Computed mean nearest-neighbour distance and minimum direct gap for crystals that contain magnesium

This table gives calculated mean nearest-neighbour distance and minimum direct gap for 8 crystals that contain magnesium. The calculations used SCAN and were run in VASP 6.6.1.

```
crystal       structure  mean nearest-neighbour distance (Å)  minimum direct gap (eV)
MgPbSeS           P-6m2                                2.809                     1.39
MgTe        zinc blende                                2.794                     3.03
MgTe           P4_2/mnm                                2.775                     3.01
MgSe           P4_2/mnm                                2.546                     3.27
MgS            P4_2/mnm                                2.424                     4.09
LiMgN      half-Heusler                                2.142                     3.13
Mg2ScTaO6          Pmm2                                1.911                     3.11
Mg4TiSiO8         F-43m                                1.828                     5.17
```

The minimum direct gap is largest for Mg4TiSiO8 (5.17 eV) and smallest for MgPbSeS (1.39 eV). The minimum direct gap mostly goes down as the mean nearest-neighbour distance goes up. MgSe and Mg2ScTaO6 go against this. MgSe has the larger mean nearest-neighbour distance (2.546 Å against 1.911 Å), yet its minimum direct gap is larger (3.27 eV against 3.11 eV). Swapping one element for the next one down its group lowers the minimum direct gap each time: MgS 4.09 eV, MgSe 3.27 eV, MgTe (P4_2/mnm) 3.01 eV. MgPbSeS and MgTe (zinc blende) have nearly the same mean nearest-neighbour distance (2.809 Å and 2.794 Å) but clearly different minimum direct gap (1.39 eV and 3.03 eV).